This table gives calculated electron affinity, minimum direct gap and ionisation energy of 8 films with (001) faces. The calculations were done with revTPSS in VASP 6.6.1. All structures were taken from an earlier relaxation with PBEsol.

| crystal | crystal structure | film | electron affinity (eV) | minimum direct gap (eV) | ionisation energy (eV) |
|---|---|---|---|---|---|
| LiCl(001) | rock salt | 5.1 Å | 1.05 | 6.28 | 7.2 |
| ZrHfO4(001) | P2_1/c | 10.7 Å | 2.75 | 3.80 | 6.5 |
| LiAlO2(001) | P4_12_12 | 14.1 Å | 2.26 | 4.06 | 6.3 |
| SnO2(001) | rutile | 4.8 Å | 5.55 | 0.97 | 6.2 |
| SnS2(001) | Fd-3m | 7.8 Å | 4.79 | 1.22 | 6.0 |
| TiO2(001) | P4_2/mnm | 7.4 Å | 3.92 | 1.81 | 5.6 |
| Ba2HfO4(001) | I4/mmm | 13.3 Å | 0.73 | 3.17 | 3.7 |
| Na3AlP2(001) | Ibam | 4.5 Å | 1.89 | 1.23 | 2.8 |

The minimum direct gap ranges from 0.97 eV for SnO2(001) to 6.28 eV for LiCl(001). For most crystals, the larger the minimum direct gap, the smaller the electron affinity. The trend does not always hold. ZrHfO4(001) has a larger minimum direct gap than Na3AlP2(001) (3.80 eV against 1.23 eV), yet its electron affinity is larger: 2.75 eV compared with 1.89 eV. LiAlO2(001) and Ba2HfO4(001) also run against the trend. The minimum direct gap of LiAlO2(001) is larger (4.06 eV against 3.17 eV), but the electron affinity of LiAlO2(001), 2.26 eV, is larger than the 0.73 eV found for Ba2HfO4(001).